### Calculated density, mean nearest-neighbour distance and formation energy of crystals that contain selenium

The following table reports calculated density, mean nearest-neighbour distance and formation energy for 17 crystals that contain selenium. The calculations were made with PBEsol, and VASP was used throughout. It should be understood that the mean atomic mass follows from the formula and is not a calculated result.

```
crystal        structure  density (g/cm³)  mean nearest-neighbour distance (Å)  mean atomic mass (u)  formation energy (eV/atom)
Cu2HgSnTeSeS2         Cm            6.277                                2.400                    90                     −0.2351
Cd3SeS2            P-3m1            6.452                                2.729                    80                     −0.5062
B2Se3             P3_121            4.091                                1.946                    52                      0.0680
In2BiSbSe2S2          Cm            6.386                                2.870                    98                     −0.3353
Zn5TeSe2S2           R3m            5.067                                2.395                    68                     −0.6293
Cd4Te3Se            P3m1            5.788                                2.744                   114                     −0.4088
Mg3PtTe2Se2         Pmmm            6.329                                2.737                    85                     −0.6496
Y2CdSe4           spinel            5.132                                2.698                    87                     −1.5008
Ta4GaSe8           F-43m            8.559                                2.490                   110                     −0.7695
Gd2TeSe             R-3m            8.203                                2.925                   130                     −1.7099
K2SnSe3              P-1            3.654                                2.791                    72                     −0.8602
Sn5TeSe4            C2/m            6.321                                2.968                   104                     −0.4093
Mg8Te3Se4S          R-3m            4.374                                2.769                    58                     −1.0762
Zn4Te2SeS             Cm            5.359                                2.458                    78                     −0.5185
Na5YSe2S2           P2_1            2.839                                2.739                    43                     −1.2655
Zn3Be3Se5S          P3m1            4.700                                2.279                    54                     −0.7197
YNbSeN2            P-6m2            6.268                                2.212                    58                     −1.4197
```

At the upper end of the range in density stands Ta4GaSe8, with 8.559 g/cm³. At the lower end stands Na5YSe2S2, with 2.839 g/cm³. The mean atomic mass generally increases with the density. Where the density is higher, the mean atomic mass is for the most part higher too.

The tendency does not hold for Cd3SeS2 and Cd4Te3Se. With a density of 6.452 g/cm³, Cd3SeS2 lies above Cd4Te3Se at 5.788 g/cm³, yet the mean atomic mass of Cd3SeS2 is lower, with 80 u against 114 u. The lower density of Cd4Te3Se compared with Cd3SeS2 follows from its volume per atom. At 32.7 Å³ against 20.6 Å³, this outweighs the heavier atoms of Cd4Te3Se.